Listed below are the mean nearest-neighbour distance and formation energy of 9 crystals that contain selenium. The values were calculated with VASP 6.6.1 at the r2SCAN level.

```
crystal,structure,mean nearest-neighbour distance (Å),formation energy (eV/atom)
AlGaAu2Se4,I-4,2.462,-0.473
PtSnSe4,P2/m,2.578,-0.189
MgCd7Se8,P3m1,2.641,-0.841
In5AgSe8,F-43m,2.651,-0.636
Mg5Te3Se2,Cm,2.664,-1.207
Zn3Te2Se,C2/m,2.671,-0.311
Mg5Cd2Se7,Immm,2.749,-1.213
In8CdHgSb8Se2,Cm,2.769,-0.283
PbSe,P6_3/mmc,2.983,-0.563
```

Within this table, the formation energy shows no systematic dependence on the mean nearest-neighbour distance. Although the mean nearest-neighbour distances of In5AgSe8 and Mg5Te3Se2 are almost equal, at 2.651 Å and 2.664 Å, their formation energies differ markedly, at -0.636 eV/atom and -1.207 eV/atom.